# Computed mean nearest-neighbour distance, shear modulus and maximum zone-centre phonon frequency without LO shift of crystals of space group Cm

For 10 crystals of space group Cm, the mean nearest-neighbour distance, shear modulus and maximum zone-centre phonon frequency without LO shift were calculated with MACE-MPA-0 in MACE and collected in the table below.

| crystal | mean nearest-neighbour distance (Å) | shear modulus (GPa) | max. phonon at Γ, no LO shift (cm⁻¹) |
|---|---|---|---|
| TiNbMo2N4 | 2.0946 | 84.90 | 546.09 |
| Ti2TaN3 | 2.1506 | 143.12 | 551.80 |
| TaNbN | 2.1567 | 98.57 | 585.05 |
| Y3Sc2AlN6 | 2.2191 | 86.45 | 612.92 |
| Al6AsP5 | 2.3221 | 30.41 | 411.79 |
| Co2NiPt5Si8 | 2.3397 | 79.40 | 399.53 |
| Al5CoIr | 2.5335 | 44.04 | 370.17 |
| HfFe5Ge2Sn2 | 2.5410 | 38.64 | 205.95 |
| Ge7Sn5 | 2.5924 | 22.57 | 234.57 |
| GeSnPb3 | 2.8325 | 7.63 | 152.23 |

In most pairs of crystals, the one with the higher shear modulus also had the higher maximum zone-centre phonon frequency without LO shift. An example that did not follow was Ti2TaN3 against Y3Sc2AlN6. The shear modulus was 143.12 GPa for Ti2TaN3 and 86.45 GPa for Y3Sc2AlN6, yet the maximum zone-centre phonon frequency without LO shift of Ti2TaN3 (551.80 cm⁻¹) was lower than that of Y3Sc2AlN6 (612.92 cm⁻¹).

Of the crystals in the table, 4 contain nitrogen. Their mean shear modulus was 103.26 GPa, against 37.12 GPa for the others. The shear modulus was highest for Ti2TaN3 and lowest for GeSnPb3, with values of 143.12 GPa and 7.63 GPa.